The table below lists the mean nearest-neighbour distance, band gap and surface energy of 9 films with (110) faces that contain indium, calculated with r2SCAN in VASP.

```
crystal       crystal structure    film  mean nearest-neighbour distance (Å)  band gap (eV)  surface energy (J/m²)
CuInS2(110)               I-42d   9.7 Å                               2.3075            0.9                    0.5
In2Ge(110)         antifluorite  11.9 Å                               2.8922            0.0                    0.4
Cr2In(110)               I4/mmm  10.6 Å                               2.3856            0.0                    1.5
Sc4InN5(110)             I4/mmm   9.0 Å                               2.2054            1.3                    1.2
Ga2InP3(110)             Cmc2_1   7.7 Å                               2.3566            2.1                    0.7
LiIn(110)             CsCl type  14.2 Å                               2.9680            0.0                    0.4
ScInAu2(110)            Heusler   4.7 Å                               2.8308            0.0                    1.0
ScInN2(110)              P4/mmm   9.1 Å                               2.2321            0.3                    1.1
V2In(110)                I4/mmm   8.9 Å                               2.4969            0.0                    2.0
```

The mean nearest-neighbour distance and the band gap mostly moved in opposite directions: where the mean nearest-neighbour distance was larger, the band gap was usually smaller. Ga2InP3(110) and ScInN2(110) went against the tendency. The mean nearest-neighbour distance was larger for Ga2InP3(110) (2.3566 Å) than for ScInN2(110) (2.2321 Å), while the band gap of Ga2InP3(110) (2.1 eV) was larger than that of ScInN2(110) (0.3 eV).

Of the crystals in the table, LiIn(110) had the largest mean nearest-neighbour distance (2.9680 Å) and Sc4InN5(110) the smallest mean nearest-neighbour distance (2.2054 Å). Cr2In(110) and Ga2InP3(110) had nearly the same mean nearest-neighbour distance (2.3856 Å and 2.3566 Å) but clearly different band gaps (0.0 eV and 2.1 eV).